Using VASP 6.6.1 with PBEsol, we calculated the band gap and surface energy of 17 films with (100) faces that contain phosphorus. Here are the numbers.

```
crystal         crystal structure    film  band gap (eV)  surface energy (J/m²)
InB2P3(100)                  Imm2   5.1 Å            0.0                   1.04
Nb2AsP(100)                  Pmm2   5.1 Å            0.0                   2.64
ZrVP(100)                    Pnma  13.1 Å            0.0                   2.58
NbP2(100)                    C2/m  11.6 Å            0.0                   2.43
CeRuPO(100)                P4/nmm   6.0 Å            0.0                   1.79
MgNi2P(100)                  Pnma   6.4 Å            0.0                   1.63
NiSi2P3(100)                 Imm2   5.2 Å            0.0                   1.03
Fe3NiP2(100)               Pmn2_1   5.3 Å            0.0                   2.39
Ga3As2P(100)               Pmn2_1   5.9 Å            0.2                   0.79
In5AsP2N2(100)              I-4m2   3.9 Å            0.3                   0.54
AlGa2P3(100)                I-4m2   5.8 Å            0.3                   0.97
GaIn2P3(100)                I-4m2   6.1 Å            0.3                   0.78
Al4InSb4P(100)                I-4  19.2 Å            0.7                   0.90
Al2AsP(100)                Pmn2_1   5.9 Å            1.1                   0.86
Al2InP3(100)                I-4m2   7.9 Å            1.2                   0.87
Ga5P4N(100)                  Imm2   3.7 Å            2.0                   0.65
LiZnPS4(100)                  I-4  11.4 Å            2.6                   0.31
```

On the whole, the surface energy goes down as the band gap goes up: where the band gap is larger, the surface energy is mostly lower. For Al2InP3(100) against In5AsP2N2(100) it works the other way: the larger band gap belongs to Al2InP3(100) (1.2 eV against 0.3 eV), but the surface energy of Al2InP3(100) is higher (0.87 J/m² against 0.54 J/m²). The same happens with Al4InSb4P(100) and Ga3As2P(100). The band gap of Al4InSb4P(100), at 0.7 eV, is larger than the 0.2 eV of Ga3As2P(100), but the surface energy of Al4InSb4P(100) is higher, at 0.90 J/m² against 0.79 J/m². The highest surface energy in the table belongs to Nb2AsP(100) (2.64 J/m²), and the lowest to LiZnPS4(100) (0.31 J/m²).